# Calculated band gap and mean nearest-neighbour distance for a set of crystals of space group R-3

For 10 crystals of space group R-3, the band gap and mean nearest-neighbour distance given below were computed with SIESTA 5.4.2 at the optB88-vdW level.

```
crystal  band gap (eV)  mean nearest-neighbour distance (Å)
VBr3               0.0                                2.548
CdAsSe3            0.5                                2.484
CdPSe3             1.1                                2.368
AgBiO3             0.0                                2.231
NaBiO3             0.8                                2.204
CaTiO3             3.7                                1.971
CdTiO3             3.0                                1.964
MgGeO3             3.3                                1.932
ZnGeO3             2.0                                1.929
TiZnO3             3.1                                1.914
```

A larger mean nearest-neighbour distance is, for the most part, accompanied by a smaller band gap. A counterexample is given by CaTiO3 and ZnGeO3. With a mean nearest-neighbour distance of 1.971 Å, CaTiO3 exceeds ZnGeO3 (1.929 Å) in this respect, but its band gap, 3.7 eV, is larger than the 2.0 eV found for ZnGeO3. Averaged over the 3 crystals that contain titanium, the band gap is 3.3 eV. The other crystals average 1.1 eV.